The table below gives the band gap, lattice parameter b and lattice parameter a of 6 crystals of space group Imma, calculated with r2SCAN+D4 in the unnamed code.

| crystal | band gap (eV) | b (Å) | a (Å) |
|---|---|---|---|
| MgAl2O4 | 5.718 | 5.7015 | 5.637 |
| ZnAlGaO4 | 3.989 | 5.8194 | 5.744 |
| InGaZnO4 | 2.334 | 6.1678 | 6.012 |
| MgGaInO4 | 2.977 | 6.1773 | 6.026 |
| GaInCdO4 | 1.749 | 6.3982 | 6.144 |
| LaGaO3 | 4.247 | 7.7363 | 5.473 |

As a rule, the band gap is smaller where the lattice parameter a is larger, though the trend is not strict. One exception is MgAl2O4. Its lattice parameter a of 5.637 Å is larger than the 5.473 Å of LaGaO3, but its band gap, 5.718 eV, is larger than that of LaGaO3, 4.247 eV. At 6.144 Å, the lattice parameter a of GaInCdO4 is the largest in the set. At the other end is LaGaO3, with 5.473 Å. On average, the lattice parameter a is 6.061 Å for the 3 crystals that contain indium, and 5.618 Å for the rest.